### Distance to the site's neighbours and density of states near the Fermi level of magnesium-doped crystals

Each row gives one of 8 magnesium-doped crystals. The columns hold the distance to the site's neighbours and density of states near the Fermi level, as calculated with PBE in Quantum ESPRESSO 7.5.

| crystal | crystal structure | defect | mean distance to neighbours (Å) | DOS within 0.4 eV of the Fermi level (states/eV per atom) |
|---|---|---|---|---|
| Hf2CuSb3 | P-4m2 | Mg-doped, cell of 24 atoms | 2.97 | 0.52 |
| In4CuAg | I422 | Mg-doped, cell of 24 atoms | 2.94 | 0.38 |
| NaLiPt4 | F-43m | Mg-doped, cell of 24 atoms | 3.13 | 0.38 |
| LiNiO2 | I4_1/amd | Mg-doped, cell of 32 atoms | 2.04 | 0.36 |
| In7Au4Sn | P-43m | Mg-doped, cell of 24 atoms | 2.84 | 0.35 |
| TiZnGa2 | P4/mmm | Mg-doped, cell of 32 atoms | 2.82 | 0.35 |
| ZrHfTi2Si8 | Cm | Mg-doped, cell of 24 atoms | 2.74 | 0.26 |
| Li2CuP | P6_3/mmc | Mg-doped, cell of 32 atoms | 2.72 | 0.09 |

Crystals with a larger distance to the site's neighbours mostly have a higher density of states near the Fermi level as well. The tendency has exceptions. Mg-doped ZrHfTi2Si8 has a larger distance to the site's neighbours than Mg-doped LiNiO2, at 2.74 Å against 2.04 Å. Yet its density of states near the Fermi level is lower, at 0.26 states/eV per atom against 0.36 states/eV per atom. Mg-doped NaLiPt4 has the largest distance to the site's neighbours in the table, at 3.13 Å. Mg-doped LiNiO2 has the smallest, at 2.04 Å.